## Calculated lattice parameter a and lattice parameter b for crystals of space group P2/m that contain ruthenium

The table lists the lattice parameter a and lattice parameter b of 8 crystals of space group P2/m that contain ruthenium, calculated with r2SCAN in GPAW 26.7.0.

| crystal | a (Å) | b (Å) |
|---|---|---|
| CoNiRu2Si8 | 6.5468 | 3.807 |
| Ti3Nb2Ru5 | 6.9348 | 3.097 |
| NiIrRu2Si8 | 6.8322 | 3.912 |
| Ti3Ta2Ru5 | 6.9448 | 3.109 |
| Ru3WO8 | 4.5707 | 3.044 |
| Al2RhRu | 5.1710 | 4.226 |
| NiPdIrRuSi8 | 6.9204 | 3.917 |
| TiTa5Ru6 | 5.4111 | 4.366 |

The largest lattice parameter a in the set belongs to Ti3Ta2Ru5, at 6.9448 Å, while Ru3WO8 has the smallest lattice parameter a, at 4.5707 Å. The lattice parameter a and the lattice parameter b show no clear relation in this set. For the 3 crystals that contain silicon, the mean lattice parameter a is 6.7665 Å. The remaining crystals average 5.8065 Å. Ti3Nb2Ru5 and NiPdIrRuSi8 are close in lattice parameter a (6.9348 Å versus 6.9204 Å) but differ clearly in lattice parameter b (3.097 Å versus 3.917 Å).